## Elastic constant C12, elastic constant C33 and density for a set of crystals of space group P6_3/mmc that contain carbon

Below are the elastic constant C12, elastic constant C33 and density of 11 crystals of space group P6_3/mmc that contain carbon. All values come from PET-OMat-S calculations run in UPET.

```
crystal,C12 (GPa),C33 (GPa),density (g/cm³)
Nb2PbC,73.70,192.9,10.1
Hf2ZnC,78.63,189.3,10.9
Ga2GeC,174.93,144.1,6.3
Ti3TaC2,156.67,264.3,7.4
HfNb2C,200.87,270.7,9.6
TaV2C2,109.98,389.9,8.7
CrMoC2,169.35,769.6,7.6
ScGa3C3,92.53,227.0,5.6
Nb2AlC,73.18,256.5,6.3
Fe3GeC2,156.10,220.5,7.4
Zr2AgC,75.99,162.9,7.2
```

Among these crystals, Hf2ZnC has the highest density (10.9 g/cm³) and ScGa3C3 the lowest (5.6 g/cm³). No clear connection between elastic constant C33 and density appears in these results.